## Calculated lattice parameter c and formation energy for crystals of space group Cc that contain selenium

For 12 crystals of space group Cc that contain selenium, lattice parameter c and formation energy were calculated with r2SCAN in VASP 6.6.1. The table sums up what came out. Keep in mind that the mean atomic mass is taken from the formula rather than calculated.

| crystal | mean atomic mass (u) | c (Å) | formation energy (eV/atom) |
|---|---|---|---|
| Zn4Se3S | 66.31 | 6.849 | -0.8743 |
| InCuSeS | 72.35 | 6.960 | -0.6028 |
| InCdAgSe3 | 95.34 | 7.496 | -0.5938 |
| Ga2Se3 | 75.27 | 6.690 | -0.7011 |
| LiAsSe2 | 59.95 | 5.631 | -0.6506 |
| SiGeSnSe6 | 77.03 | 6.211 | -0.3618 |
| Ga2Te2Se | 94.72 | 7.191 | -0.5003 |
| Cu2GeSe3 | 72.77 | 6.828 | -0.3004 |
| Cu2HgSiTe3Se | 102.19 | 8.583 | -0.0991 |
| AlGaTeSeS | 67.07 | 7.227 | -0.8019 |
| Cu2HgPbSeS3 | 88.75 | 7.991 | -0.2854 |
| GaCuHg2Se3S | 100.43 | 8.217 | -0.4055 |

Sorting by lattice parameter c mostly sorts by mean atomic mass as well: crystals with a larger lattice parameter c generally show a higher mean atomic mass. AlGaTeSeS goes against this: its lattice parameter c is larger than that of SiGeSnSe6 (7.227 Å against 6.211 Å), yet its mean atomic mass is lower (67.07 u against 77.03 u). Another exception is Zn4Se3S compared with Ga2Se3. Zn4Se3S has the larger lattice parameter c (6.849 Å against 6.690 Å), yet its mean atomic mass of 66.31 u is lower than the 75.27 u of Ga2Se3. The lattice parameter c is largest for Cu2HgSiTe3Se, at 8.583 Å, and smallest for LiAsSe2, at 5.631 Å. The lattice parameter c hardly differs between Ga2Te2Se (7.191 Å) and AlGaTeSeS (7.227 Å), while the mean atomic mass clearly does (94.72 u and 67.07 u).